The table lists the minimum direct gaps of 9 crystals of two elements, calculated with PBE0@PBE in GPAW 26.7.0. Structural relaxation preceded the calculations and was carried out with rVV10. The mean atomic mass is not a result of the calculations but follows directly from the chemical formula.

\begin{tabular}{lrrr}
\hline
crystal & structure & mean atomic mass (u) & minimum direct gap (eV) \\
\hline
WTe2 & R3m & 146.3 & 2.149 \\
MoTe2 & R3m & 117.0 & 2.166 \\
GeS & Pnma & 52.3 & 2.691 \\
SnS2 & CdI2 type & 60.9 & 2.826 \\
MoS2 & P6\_3/mmc & 53.4 & 2.848 \\
BN & P6\_3/mmc & 12.4 & 5.639 \\
BN & P-6m2 & 12.4 & 6.553 \\
BN & R3m & 12.4 & 6.824 \\
BN & rock salt & 12.4 & 7.931 \\
\hline
\end{tabular}

Across the table, minimum direct gap and mean atomic mass tend to run in opposite directions: crystals with a larger minimum direct gap mostly have a lower mean atomic mass. Comparing SnS2 with GeS gives a counterexample. The minimum direct gap of SnS2 (2.826 eV) exceeds that of GeS (2.691 eV), while the mean atomic mass of SnS2 (60.9 u) is higher than that of GeS (52.3 u). A mean minimum direct gap of 6.737 eV is found for the 4 crystals that contain boron, against 2.536 eV for the rest.